# Calculated mean nearest-neighbour distance and band gap of films with (11-20) faces

The table below lists mean nearest-neighbour distance and band gap for 14 films with (11-20) faces. All values were calculated at the PBE level with VASP.

| crystal | crystal structure | film | mean nearest-neighbour distance (Å) | band gap (eV) |
|---|---|---|---|---|
| AlAg(11-20) | WC type | 6.0 Å | 2.66 | 0.000 |
| Cu2Pt(11-20) | CdI2 type | 5.4 Å | 2.51 | 0.000 |
| Zn2CdSe3(11-20) | P3m1 | 4.2 Å | 2.44 | 2.159 |
| Cd3TeSeS(11-20) | P3m1 | 8.8 Å | 2.61 | 1.349 |
| AlNiCu2(11-20) | P3m1 | 6.7 Å | 2.44 | 0.000 |
| InSb2P3(11-20) | P-6m2 | 7.0 Å | 2.52 | 0.000 |
| Al2AsP(11-20) | R3m | 9.9 Å | 2.39 | 0.898 |
| Co2NiSi6(11-20) | P-3m1 | 7.6 Å | 2.31 | 0.000 |
| NaCoO2(11-20) | R-3m | 4.4 Å | 1.98 | 0.000 |
| Mg2PCl(11-20) | P3m1 | 7.9 Å | 2.48 | 1.519 |
| Ti(11-20) | hcp | 4.4 Å | 2.72 | 0.000 |
| ZnCuSe2(11-20) | R3m | 7.9 Å | 2.36 | 0.000 |
| Cs2PtC2(11-20) | P-3m1 | 8.6 Å | 2.17 | 0.443 |
| ZrHfSe4(11-20) | R-3m | 5.0 Å | 2.63 | 0.000 |

Of the crystals listed, Ti(11-20) has the largest mean nearest-neighbour distance, at 2.72 Å, and NaCoO2(11-20) the smallest, at 1.98 Å. In these data the band gap is not a useful indicator of the mean nearest-neighbour distance.